# Exercise: ionisation energy, electron affinity and minimum direct gap of films that contain chlorine

This exercise uses calculated data for 6 films that contain chlorine. The table gives ionisation energy, electron affinity and minimum direct gap, obtained with HSE06 in VASP. The geometries used here come from an earlier relaxation with r2SCAN.

```
crystal          crystal structure    film  ionisation energy (eV)  electron affinity (eV)  minimum direct gap (eV)
CsCl(110)                CsCl type   5.6 Å                     6.4                     1.0                    5.379
Li5NCl2(11-20)                R-3m   9.0 Å                     4.1                     1.6                    2.546
SrCaPCl(110)                P4/mmm  12.1 Å                     3.8                     2.3                    1.507
Cs2TeCl6(111)                Fm-3m  18.1 Å                     6.7                     3.1                    3.634
CuCl(110)              zinc blende   5.6 Å                     6.6                     3.5                    3.197
MgCdAsCl(11-20)               P3m1   6.6 Å                     5.5                     4.0                    1.471
```

Compare any two crystals in the table. In most cases, the one with the larger minimum direct gap also has the higher ionisation energy. CsCl(110) and Cs2TeCl6(111) run against this tendency. Although CsCl(110) has the larger minimum direct gap (5.379 eV, compared with 3.634 eV for Cs2TeCl6(111)), its ionisation energy of 6.4 eV is lower than the 6.7 eV of Cs2TeCl6(111). Look at the column for the minimum direct gap. Its largest entry, 5.379 eV, is that of CsCl(110). Its smallest entry, 1.471 eV, is that of MgCdAsCl(11-20).